All entries are calculated values: the defect formation energy and maximum shift of a host atom of 7 point defects in crystals that contain gallium, computed with PBE using the unnamed plane-wave code.

```
crystal        crystal structure                                                                        defect  defect formation energy (eV)  max. shift of a host atom (Å)
GaInAsP                     C222  In-on-Ga antisite, −2.4% biaxial strain in the (110) plane, cell of 32 atoms                         0.394                           0.14
GaInTe2                   P4/mmm                                                  Ga vacancy, cell of 31 atoms                         0.507                           0.09
LaSc2GaO6                     R3                                              O interstitial, cell of 41 atoms                         1.155                           0.79
Ga2TeSe                        –                   Ga vacancy (next to 1 Ga and 3 Se), sheet, cell of 63 atoms                         2.438                           1.55
GaN                  zinc blende                                              H interstitial, cell of 33 atoms                         2.639                           0.20
Sc8Al2GaInN12                P-1                                     N vacancy (site 6 of 6), cell of 23 atoms                         3.953                           0.07
Al3GaIn2P6                    Cm                                    Al vacancy (site 1 of 2), cell of 35 atoms                         4.896                           0.30
```

Neither a rising nor a falling trend of the maximum shift of a host atom with the defect formation energy can be identified in these data. Among these crystals, the Al vacancy in Al3GaIn2P6 has the highest defect formation energy (4.896 eV) and the In-on-Ga antisite in GaInAsP the lowest defect formation energy (0.394 eV).

Only neutral defects are treated, and their energies assume that atoms are exchanged with the pure elements.